### Calculated density and mean nearest-neighbour distance of crystals of three elements

For 16 crystals of three elements, the density and mean nearest-neighbour distance were calculated with rigid-ion Morse using LAMMPS. The results are given in the table below.

\begin{tabular}{lrr}
\hline
crystal & density (g/cm³) & mean nearest-neighbour distance (Å) \\
\hline
MgZn3O4 (Pm-3m) & 6.438 & 2.09 \\
Ba4ZrO6 (R-3c) & 5.950 & 2.35 \\
TiSnO4 (Pmn2\_1) & 5.695 & 1.98 \\
SiGe3O8 (Pmm2) & 5.658 & 1.86 \\
TiGe3O8 (Cmmm) & 5.641 & 1.90 \\
AlCuO2 (R-3m) & 5.169 & 1.86 \\
TiGeO4 (Pnc2) & 5.169 & 1.87 \\
ZrSiO4 (P4/nbm) & 5.143 & 1.75 \\
ZrZnO3 (C2/m) & 5.098 & 2.00 \\
TiMn2O4 (spinel) & 4.473 & 1.92 \\
SrTiO3 (R-3) & 4.450 & 2.03 \\
BaSiO3 (P2\_12\_12\_1) & 4.306 & 1.79 \\
MgZnO2 (Fmm2) & 4.250 & 1.97 \\
Mg5ZnO6 (C2/m) & 4.144 & 2.11 \\
TiSiO4 (Pmn2\_1) & 4.132 & 1.84 \\
LiCuO (I4/mmm) & 4.043 & 1.89 \\
\hline
\end{tabular}

The density ranged from 4.043 g/cm³ for LiCuO to 6.438 g/cm³ for MgZn3O4. The data gave no indication that the mean nearest-neighbour distance and the density were related. For MgZn3O4 and Mg5ZnO6, the mean nearest-neighbour distance was almost equal, 2.09 Å versus 2.11 Å, while the density was 6.438 g/cm³ for MgZn3O4 and 4.144 g/cm³ for Mg5ZnO6.